### Films with (11-20) faces that contain copper and their density of states near the Fermi level, surface energy and mean nearest-neighbour distance

The table lists the density of states near the Fermi level, surface energy and mean nearest-neighbour distance of 10 films with (11-20) faces that contain copper. All values were calculated with PBEsol in the unnamed code.

| crystal | crystal structure | film | DOS within 0.2 eV of the Fermi level (states/eV per atom) | surface energy (J/m²) | mean nearest-neighbour distance (Å) |
|---|---|---|---|---|---|
| Al3Cu2(11-20) | P-3m1 | 4.1 Å | 0.34 | 1.2 | 2.48 |
| Al2CuAg(11-20) | P-6m2 | 8.5 Å | 0.36 | 1.1 | 2.50 |
| Al3Cu3Ag(11-20) | R3m | 6.9 Å | 0.39 | 1.3 | 2.54 |
| CuAuSn2(11-20) | P312 | 11.0 Å | 0.43 | 0.8 | 2.64 |
| InCuO2(11-20) | P3m1 | 8.6 Å | 0.58 | 0.6 | 1.97 |
| Al6CoNiCu2(11-20) | P3m1 | 4.0 Å | 0.70 | 1.7 | 2.41 |
| CoCu2Ag(11-20) | P3m1 | 7.8 Å | 0.71 | 1.5 | 2.43 |
| ScInCu(11-20) | P6_3/mmc | 9.0 Å | 0.86 | 1.5 | 2.69 |
| CoCu2Ru(11-20) | P3m1 | 5.1 Å | 0.99 | 2.5 | 2.40 |
| Co6Cu(11-20) | R-3m | 3.7 Å | 1.26 | 2.8 | 2.30 |

There is a tendency for the surface energy to increase with the density of states near the Fermi level. InCuO2(11-20) and Al3Cu2(11-20) go against this tendency. The density of states near the Fermi level of InCuO2(11-20) is higher (0.58 states/eV per atom against 0.34 states/eV per atom), yet its surface energy is lower (0.6 J/m² against 1.2 J/m²). The density of states near the Fermi level is highest for Co6Cu(11-20) and lowest for Al3Cu2(11-20). The 4 crystals that contain cobalt have a mean density of states near the Fermi level of 0.92 states/eV per atom. The others have a mean of 0.49 states/eV per atom.